Table of band gap and ionisation energy for films with (11-20) faces

Listed here are 11 films with (11-20) faces with their band gap and ionisation energy. The values were calculated with HSE06, using the unnamed plane-wave code.

```
crystal            crystal structure    film  band gap (eV)  ionisation energy (eV)
RbGaSbH(11-20)                  P3m1  10.9 Å          1.992                     4.3
CaCu2S2(11-20)                 P-3m1   7.7 Å          2.240                     4.6
ZrZnN2(11-20)                   P3m1   9.8 Å          3.283                     4.9
Hf2CN4(11-20)                  P-3m1   5.3 Å          2.543                     5.4
InHgPSe(11-20)                   R3m  10.5 Å          1.453                     5.8
Zn2BeTeSe2(11-20)               P3m1   9.9 Å          2.863                     6.1
MgTe(11-20)                NiAs type   8.4 Å          2.579                     6.3
La2MgHfO6(11-20)                 R-3   5.7 Å          4.867                     6.4
Zn2Cd2SeS3(11-20)                R3m  10.0 Å          2.679                     6.5
In2S3(11-20)                    R-3c   9.9 Å          1.507                     6.8
Y2ZnNiO6(11-20)                  R-3  10.9 Å          2.109                     7.3
```

Sorting the crystals by ionisation energy leaves the band gap without any clear pattern. At one end of the range stands La2MgHfO6(11-20), with a band gap of 4.867 eV. At the other stands InHgPSe(11-20), with 1.453 eV.